The formation energy, mean nearest-neighbour distance and density of states near the Fermi level of crystals of space group R-3m

The table lists 7 crystals of space group R-3m with their formation energy, mean nearest-neighbour distance and density of states near the Fermi level. All values were calculated with r2SCAN in the unnamed plane-wave code.

| crystal | formation energy (eV/atom) | mean nearest-neighbour distance (Å) | DOS within 0.2 eV of the Fermi level (states/eV per atom) |
|---|---|---|---|
| TiAl | -0.20 | 2.858 | 1.0 |
| Ac4CuHgGe2 | -0.49 | 3.304 | 0.9 |
| V3Sb2 | -0.21 | 2.649 | 0.8 |
| Nb3Sb2 | -0.28 | 2.874 | 0.6 |
| Ni3Sn2P2 | -0.22 | 2.342 | 0.5 |
| FePtSi4 | -0.32 | 2.304 | 0.3 |
| Li3Zn2 | -0.16 | 2.626 | 0.3 |

The mean nearest-neighbour distance is largest for Ac4CuHgGe2 (3.304 Å) and smallest for FePtSi4 (2.304 Å). In general, a higher density of states near the Fermi level goes with a larger mean nearest-neighbour distance. TiAl and Ac4CuHgGe2 break the tendency. With 1.0 states/eV per atom, TiAl has a higher density of states near the Fermi level than Ac4CuHgGe2, which has 0.9 states/eV per atom. Yet the mean nearest-neighbour distance of TiAl, 2.858 Å, is smaller than that of Ac4CuHgGe2, 3.304 Å.